**Minimum optical phonon frequency and elastic constant C11 for crystals of three elements**

We calculated the minimum optical phonon frequency and elastic constant C11 of 21 crystals of three elements with PET-OMat-S, using UPET 0.3.1. The values are collected below.

```
crystal	structure	min. optical phonon at Γ (cm⁻¹)	C11 (GPa)
FeCo2Cu	P4/mmm	175	240.87
Ca2PH	P3m1	145	58.25
TaNb2W5	I4/mmm	130	381.99
YNbN2	P6_3/mmc	113	408.03
Si2PbN4	I-42d	103	277.51
ZnNiSn2	P-3m1	99	113.06
Al3CoCu	I4mm	97	173.79
RuBiO3	R3c	81	267.33
MgScAg2	Heusler	80	88.80
Sc4GaN5	R3m	65	223.33
HfTaFe4	P6_3mc	64	189.59
Ga2NiPt	P4/mmm	61	147.44
Na6SiS	P-6m2	61	26.62
CrAgTe2	P-3m1	58	86.73
Cd3Cu7Ag2	P-4m2	56	118.16
MnNi5Pd6	P4/mmm	46	284.68
Na3Ag3As2	R-3m	44	51.15
CuSbS2	P3m1	21	56.37
Ca3SeC	Pm-3m	-31	123.36
HfNb2O6	P4_2/mnm	-39	304.35
GdGa8Ru4	I4/mmm	-43	213.79
```

No clear trend connects the elastic constant C11 with the minimum optical phonon frequency here. FeCo2Cu has the highest minimum optical phonon frequency, at 175 cm⁻¹. GdGa8Ru4 has the lowest, at -43 cm⁻¹.

The table lists imaginary phonon frequencies as negative numbers. Where one appears, the structure is not stable in this form.